# Point defects in crystals that contain aluminium: outward shift of the neighbours, defect formation energy and maximum shift of a host atom

Below, 10 point defects in crystals that contain aluminium are listed together with their outward shift of the neighbours, defect formation energy and maximum shift of a host atom. All values were obtained from calculations with MACE-MPA-0 in MACE.

```
crystal     crystal structure                                                       defect  mean outward shift of neighbours (Å)  defect formation energy (eV)  max. shift of a host atom (Å)
GaAl3As4                 Amm2                          Al-on-Ga antisite, cell of 64 atoms                                 -0.01                         -0.26                           0.02
MgAl2             cubic Laves                          Al-on-Mg antisite, cell of 48 atoms                                 -0.02                          0.60                           0.04
AlIn5Sb6                 Pmm2            In-on-Sb antisite (site 3 of 4), cell of 24 atoms                                 -0.03                          0.88                           0.06
AlAg                     R-3m                                 Ag vacancy, cell of 31 atoms                                 -0.05                          0.50                           0.06
Al2AsP                   R-3m                           P-on-Al antisite, cell of 52 atoms                                 -0.08                          1.22                           0.10
Al2SbAs                   R3m  As-on-Al antisite (next to 3 As and 1 Sb), cell of 28 atoms                                  0.11                          1.57                           0.12
AlW3Mo2N6                  Cm                   Mo vacancy (site 2 of 2), cell of 35 atoms                                  0.00                          0.41                           0.14
AlGa2In3N6               P3m1                    N vacancy (site 2 of 6), cell of 35 atoms                                 -0.15                          0.54                           0.19
AlIn2N3                  P3m1            In-on-Al antisite (site 2 of 2), cell of 36 atoms                                  0.21                          2.24                           0.23
Al3Ga2Sb5                  Cm                   Al vacancy (site 2 of 3), cell of 29 atoms                                 -0.24                          1.55                           0.27
```

With 0.21 Å, the outward shift of the neighbours of the In-on-Al antisite in AlIn2N3 is the largest in the table. That of the Al vacancy in Al3Ga2Sb5, -0.24 Å, is the smallest. No consistent connection is found here between maximum shift of a host atom and outward shift of the neighbours. For the 3 crystals that contain gallium, the mean outward shift of the neighbours amounts to -0.13 Å. For all others it is 0.02 Å. Neutral defects are assumed throughout, and their energies are referred to the pure elements, with which atoms are exchanged.